# Crystals that contain tantalum: calculated bulk modulus, elastic constant C11, minimum optical phonon frequency and transverse speed of sound

We calculated the bulk modulus, elastic constant C11, minimum optical phonon frequency and transverse speed of sound of 11 crystals that contain tantalum with PET-MAD-S 1.6 in UPET 0.3.1. The table gives the values.

\begin{tabular}{lrrrr}
\hline
crystal & bulk modulus (GPa) & C11 (GPa) & min. optical phonon at Γ (cm⁻¹) & transverse speed of sound (km/s) \\
\hline
Ta2NbRu4W (P4mm) & 212.5 & 340 & 27 & 1.8 \\
TaN (wurtzite) & 272.4 & 353 & 112 & 2.7 \\
Hf2TaC3 (P-3m1) & 233.8 & 445 & 94 & 3.5 \\
TaNb2 (cubic Laves) & 164.4 & 231 & 101 & 1.9 \\
TaAs2 (I4/mmm) & 128.2 & 234 & 144 & 2.9 \\
Hf6Ta (I4/mmm) & 84.6 & 144 & 48 & 1.6 \\
ZrTa5CN5 (P3m1) & 257.6 & 501 & 65 & 3.6 \\
Ta4AlTe4Se4 (F-43m) & 54.7 & 70 & 46 & 1.5 \\
Ta2NbW5 (I4/mmm) & 191.2 & 304 & 114 & 2.2 \\
HfTaNb2N4 (P-6m2) & 248.4 & 498 & 91 & 4.0 \\
Ti4TaC2N3 (R3m) & 253.8 & 456 & 98 & 4.7 \\
\hline
\end{tabular}

TaN gave the highest bulk modulus of all the crystals listed (272.4 GPa), and Ta4AlTe4Se4 gave the lowest bulk modulus (54.7 GPa). On the whole, the bulk modulus was higher where the elastic constant C11 was higher, although the tendency was not strict.

The tendency did not hold for HfTaNb2N4 and TaN. Although the elastic constant C11 of HfTaNb2N4 was higher (498 GPa, compared with 353 GPa), its bulk modulus came out lower (248.4 GPa, compared with 272.4 GPa). Averaged over the 4 crystals that contain nitrogen, the bulk modulus was 258.1 GPa. For the other crystals, the mean was 152.8 GPa.